The calculations cover 19 crystals of space group P-42m. They were run with r2SCAN in the unnamed code. The table collects the resulting band gap and volume per atom.

```
crystal     band gap (eV)  volume per atom (Å³)
ZrHf3O8              5.01                11.146
Al2InBN4             2.51                10.246
Sc2Ga5InN8           2.43                12.595
Al2GaInN4            2.37                11.823
Na2CuAgI4            2.21                37.084
ZnAl2Te4             2.00                30.796
CaAl2Te4             1.61                36.917
AlGa2InAs4           0.94                24.133
Ga4SbAs2P            0.54                23.537
Si6SnC               0.00                18.696
FeCu3Se2S2           0.00                19.949
ZrCoAs               0.00                17.030
HfNb3O8              0.00                10.833
MgCd5As4             0.00                25.490
Ta2SiGe4Pb           0.00                25.923
Zn2CdSb2P4           0.00                24.428
TaSiGe4Pb2           0.00                27.146
Al2InAsN4            0.00                12.768
Mg2ZnAs2P4           0.00                21.710
```

There is no clear tendency linking the band gap to the volume per atom here. The largest volume per atom in the table is that of Na2CuAgI4. The smallest is that of Al2InBN4.